Using SIESTA with LDA, I obtained density, mean nearest-neighbour distance and band gap for 10 crystals that contain strontium. These are listed in the table. The mean atomic mass is given by the formula and was not part of the calculations. Measured band gaps are usually larger than those calculated with LDA.

```
crystal,structure,density (g/cm³),mean nearest-neighbour distance (Å),band gap (eV),mean atomic mass (u)
SrGa2Ir3,P6/mmm,12.9,2.6340,0.00,134
SrRu2As2,I4/mmm,7.8,2.5930,0.00,88
BaSrZnWO6,F-43m,7.6,2.1066,2.91,57
Sr2TaBiO6,Amm2,6.9,2.0757,1.20,66
Sr2NbRuO6,P4/mbm,6.4,2.0731,0.00,47
BaSrZr2O6,Imm2,6.0,2.1766,3.45,50
Sr4BiSb,I4mm,5.3,3.3264,0.00,114
Sr2BrN,R-3m,4.9,2.7299,1.91,67
SrCaF4,Imma,4.0,2.3427,6.87,34
Sr2IBr3,P-6m2,3.3,2.9244,3.16,90
```

Sorting by mean nearest-neighbour distance shows a tendency: the crystals with a larger mean nearest-neighbour distance mostly have a higher mean atomic mass. SrCaF4 and Sr2TaBiO6 are an exception. SrCaF4 has the larger mean nearest-neighbour distance (2.3427 Å against 2.0757 Å). Yet its mean atomic mass is lower, at 34 u against 66 u. Comparing Sr2IBr3 with SrGa2Ir3 gives another exception. Sr2IBr3 has the larger mean nearest-neighbour distance, 2.9244 Å compared with 2.6340 Å. Its mean atomic mass, however, is lower, with 90 u for Sr2IBr3 and 134 u for SrGa2Ir3. With mean nearest-neighbour distances of 2.6340 Å and 2.5930 Å, SrGa2Ir3 and SrRu2As2 are nearly alike in this respect, but not in mean atomic mass, which is 134 u and 88 u. I find the largest mean nearest-neighbour distance for Sr4BiSb (3.3264 Å) and the smallest for Sr2NbRuO6 (2.0731 Å).